### Crystals of four elements: band gaps from calculations

What you see in the table are the band gaps of 11 crystals of four elements, calculated with SCAN using GPAW 26.7.0. The geometry of each crystal comes from an earlier relaxation with r2SCAN+rVV10. Keep in mind that the mean atomic mass comes from the formula, not from the calculations. Keep in mind that a calculation of this kind cannot show whether each of these crystals can actually be made. Some of them exist only on paper.

```
crystal	structure	band gap (eV)	mean atomic mass (u)
GeBi2Sb2Te7	P3m1	0.4	135.6
ScGeBi3Se7	P3m1	0.8	108.1
HfMoTe2S2	P-6m2	0.0	99.0
ZrMoTe2S2	P-6m2	0.0	84.4
NbPb2BiO6	Pmm2	1.5	81.2
GeBi2Sb2S7	P3m1	0.7	79.9
TiMoTe2S2	P-6m2	0.0	77.2
ReW2MoS8	Pmm2	0.0	75.5
LaNbPb2O6	Pmm2	2.0	74.2
ScNbPb2O6	Pmm2	2.8	64.8
GaBPN	P3m1	0.0	31.4
```

If we split the table, the 3 crystals that contain lead average 2.1 eV in band gap, and the others average 0.2 eV. In this table there is no clear connection between the band gap and the mean atomic mass.